### Basal-plane Drude plasma energy, mean nearest-neighbour distance and net spin moment per atom of crystals that contain nickel

The table lists basal-plane Drude plasma energy, mean nearest-neighbour distance and net spin moment per atom for 20 crystals that contain nickel. All values were calculated with PBE in VASP.

\begin{tabular}{lrrrr}
\hline
crystal & structure & basal-plane Drude plasma energy (eV) & mean nearest-neighbour distance (Å) & net moment per atom (μB) \\
\hline
NiAu & P4/mmm & 5.5 & 2.6628 & 0.17 \\
NiCu & WC type & 5.6 & 2.5086 & 0.09 \\
Ni2PdPt & P4mm & 6.2 & 2.5409 & 0.47 \\
Ni2PdPt & R-3m & 6.7 & 2.6324 & 0.50 \\
CoNi2Pt & P4mm & 6.5 & 2.5211 & 0.85 \\
FeCo2Ni & R-3m & 6.0 & 2.4984 & 1.60 \\
FeNi2Pt & R-3m & 6.8 & 2.5199 & 1.05 \\
Ni2PdPt & P4/mmm & 6.5 & 2.6328 & 0.55 \\
CoNi2Pd & P-6m2 & 6.4 & 2.4897 & 0.84 \\
CoNiSiGe & P4mm & 4.9 & 2.4392 & 0.09 \\
Ni3Pt & P-6m2 & 6.2 & 2.5090 & 0.59 \\
FeNi3 & P-6m2 & 6.0 & 2.4975 & 1.08 \\
CoNiCu & I4mm & 6.1 & 2.4650 & 0.74 \\
Mn2NiPt & I4/mmm & 4.9 & 2.6381 & 2.19 \\
CoNiB2 & P4/mmm & 6.5 & 2.1495 & 0.17 \\
MnFe2Ni & P4mm & 5.8 & 2.4348 & 0.85 \\
Ni3Cu & I4/mmm & 5.4 & 2.5041 & 0.39 \\
Co2NiPt & P4/mmm & 6.5 & 2.5653 & 1.16 \\
Mn2CoNi & P4/mmm & 4.5 & 2.4984 & 2.21 \\
NiPd & NiAs type & 5.8 & 2.6333 & 0.52 \\
\hline
\end{tabular}

At the top of the range in basal-plane Drude plasma energy stands FeNi2Pt with 6.8 eV. At the bottom stands Mn2CoNi with 4.5 eV. The mean nearest-neighbour distance and the basal-plane Drude plasma energy of these crystals vary independently, as far as the table shows. NiCu and FeNi2Pt have nearly the same mean nearest-neighbour distance, 2.5086 Å and 2.5199 Å, but clearly different basal-plane Drude plasma energies, 5.6 eV and 6.8 eV.